Below are 10 crystals that contain gallium. The columns give their Young's modulus and volume per atom. These values come from PET-OMat-S calculations in UPET. The mean atomic mass does not come from the calculations. The formula fixes it.

<table>
<tr><th>crystal</th><th>structure</th><th>Young's modulus (GPa)</th><th>volume per atom (Å³)</th><th>mean atomic mass (u)</th></tr>
<tr><td>AlGaIn4Sb6</td><td>P3m1</td><td>47.62</td><td>34.37</td><td>107</td></tr>
<tr><td>AlGa5Bi6</td><td>Cm</td><td>48.62</td><td>33.89</td><td>136</td></tr>
<tr><td>AlGa5Sb3As3</td><td>R3</td><td>74.28</td><td>26.97</td><td>80</td></tr>
<tr><td>AlGa4InAs6</td><td>Cm</td><td>87.68</td><td>24.70</td><td>73</td></tr>
<tr><td>AlGaAu</td><td>half-Heusler</td><td>39.44</td><td>19.03</td><td>98</td></tr>
<tr><td>Mn2Al2GaPb</td><td>P4mm</td><td>110.76</td><td>16.99</td><td>73</td></tr>
<tr><td>ZrTaNbGa9</td><td>Cm</td><td>180.81</td><td>16.55</td><td>83</td></tr>
<tr><td>Al2GaInNi4</td><td>Pmmm</td><td>134.61</td><td>13.01</td><td>59</td></tr>
<tr><td>YGa5N6</td><td>Cm</td><td>182.54</td><td>12.78</td><td>43</td></tr>
<tr><td>AlGa2Fe9</td><td>I4/mmm</td><td>112.29</td><td>11.83</td><td>56</td></tr>
</table>

Crystals with a larger volume per atom mostly have a lower Young's modulus. This is a tendency, not a strict rule. An exception: AlGa5Bi6 has a volume per atom of 33.89 Å³, above the 19.03 Å³ of AlGaAu. Its Young's modulus, 48.62 GPa, is higher than the 39.44 GPa of AlGaAu. The Young's modulus ranges from 39.44 GPa to 182.54 GPa. The low end is AlGaAu. The high end is YGa5N6.